**Calculated change in volume per atom, maximum gap near the Fermi level and distance to the site's neighbours for bismuth-doped crystals**

rVV10 calculations with the unnamed plane-wave code were performed for 8 bismuth-doped crystals, and the resulting change in volume per atom, maximum gap near the Fermi level and distance to the site's neighbours are given in the table.

| crystal | crystal structure | defect | change in volume (%) | max. gap near the Fermi level (eV) | mean distance to neighbours (Å) |
|---|---|---|---|---|---|
| SnPbTeSe | R3m | Bi-doped, cell of 28 atoms | -0.53 | 0.28 | 3.13 |
| HgO | Pnma | Bi-doped, cell of 32 atoms | -0.41 | 0.63 | 2.33 |
| WMo3Te4Se4 | P3m1 | Bi-doped, cell of 36 atoms | -0.10 | 0.36 | 2.92 |
| As2S3 | P2_1/c | Bi-doped, cell of 40 atoms | 0.95 | 1.50 | 2.64 |
| Ge2Sb2Te5 | P-3m1 | Bi-doped, cell of 36 atoms | 1.23 | 0.26 | 3.17 |
| GaS | R-3m | Bi-doped, cell of 52 atoms | 2.10 | 0.71 | 2.68 |
| WMoSe2S2 | P3m1 | Bi-doped, cell of 36 atoms | 2.34 | 0.22 | 2.92 |
| PdGeS3 | C2/m | Bi-doped, cell of 30 atoms | 2.43 | 0.40 | 2.66 |

Crystals with a larger distance to the site's neighbours tend to show a smaller maximum gap near the Fermi level. One counterexample is found in Bi-doped SnPbTeSe, whose distance to the site's neighbours is larger than that of Bi-doped WMoSe2S2 (3.13 Å against 2.92 Å) while its maximum gap near the Fermi level is larger (0.28 eV against 0.22 eV).

Averaged over the 3 crystals that contain tellurium, the distance to the site's neighbours amounts to 3.07 Å. The average over the rest of the table is 2.65 Å. Similar distances to the site's neighbours are obtained for Bi-doped As2S3 and Bi-doped PdGeS3 (2.64 Å against 2.66 Å), whereas their maximum gaps near the Fermi level are clearly distinct (1.50 eV against 0.40 eV).